**Calculated volume per atom and formation energy for crystals that contain oxygen**

The table lists the volume per atom and formation energy of 13 crystals that contain oxygen, calculated with PBE+D3 in GPAW.

```
crystal,volume per atom (Å³),formation energy (eV/atom)
Au2SeO2 (I4/mmm),14.82,0.56
Bi2SeO2 (I4/mmm),18.63,-0.99
SiAs2O7 (P6_3/m),13.27,-1.49
GeO2 (P6_222),16.89,-1.52
LiHO (Cmcm),7.63,-1.53
Li2ZnGe2O6 (P2),14.57,-1.74
MgGa3InCdO8 (R3m),11.87,-1.90
Li3AlGa2O6 (C2/m),8.27,-2.13
Mg2Ga3InO8 (R-3m),11.32,-2.14
AlInO3 (R-3c),10.17,-2.24
AlInO3 (R32),10.76,-2.24
Mg3ZnO4 (P4/mmm),9.52,-2.42
MgO (rock salt),9.36,-2.79
```

Of the crystals listed, Bi2SeO2 has the largest volume per atom, at 18.63 Å³, and LiHO the smallest, at 7.63 Å³. Crystals with a larger volume per atom tend to have a higher formation energy, though not in every case. AlInO3 (R32) runs against this: its volume per atom is larger than that of LiHO (10.76 Å³ against 7.63 Å³), yet its formation energy is lower (−2.24 eV/atom against −1.53 eV/atom). The 3 crystals that contain aluminium have a mean volume per atom of 9.73 Å³. The others average 12.79 Å³. The volume per atom hardly separates Au2SeO2 from Li2ZnGe2O6 (14.82 Å³ against 14.57 Å³), while the formation energy does (0.56 eV/atom against −1.74 eV/atom).